This table holds calculated minimum direct gaps for 13 crystals that contain calcium. The method was LDA, and the program was GPAW 26.7.0. The structures used here had been relaxed with HSE06. Mean atomic mass needs no calculation and is derived from the formula.

```
crystal       structure  mean atomic mass (u)  minimum direct gap (eV)
Ca2ZrO4          I4/mmm                    34                    3.357
CaNbNO2            P4mm                    36                    1.942
Ca2SnO4          I4/mmm                    38                    3.363
SrCaO2             R-3m                    40                    3.517
Ca2ScTaO6         Fm-3m                    40                    3.069
Ca2PbO4          I4/mmm                    50                    1.995
CaCu2GeSe2S2         C2                    58                    0.892
CaAu2SiS4          I222                    74                    2.164
CaInAgSe3            Cm                    83                    0.239
Ca4Bi2O          I4/mmm                    85                    1.077
Ba2Ca2BiPS         I4mm                    90                    0.372
Ba2Ca2BiAsS        I4mm                    96                    0.427
Ba2Ca2BiSbS        I4mm                   103                    0.477
```

At the ends of the minimum direct gap range stand CaInAgSe3, with 0.239 eV, and SrCaO2, with 3.517 eV. Crystals with a larger minimum direct gap mostly have a lower mean atomic mass. Ba2Ca2BiSbS and CaInAgSe3 go against this tendency. The minimum direct gap of Ba2Ca2BiSbS is 0.477 eV and that of CaInAgSe3 is 0.239 eV, but the mean atomic mass of Ba2Ca2BiSbS, 103 u, is higher than that of CaInAgSe3, 83 u. The tendency likewise fails for SrCaO2 against CaNbNO2: a larger minimum direct gap (3.517 eV against 1.942 eV) goes with a higher mean atomic mass (40 u against 36 u). The minimum direct gap rises at every step of Ba2Ca2BiPS 0.372 eV, Ba2Ca2BiAsS 0.427 eV, Ba2Ca2BiSbS 0.477 eV, where a single element is replaced by the next one down its group. Split by whether they contain oxygen, the crystals give mean minimum direct gaps of 2.617 eV for the 7 that do and 0.762 eV for the others.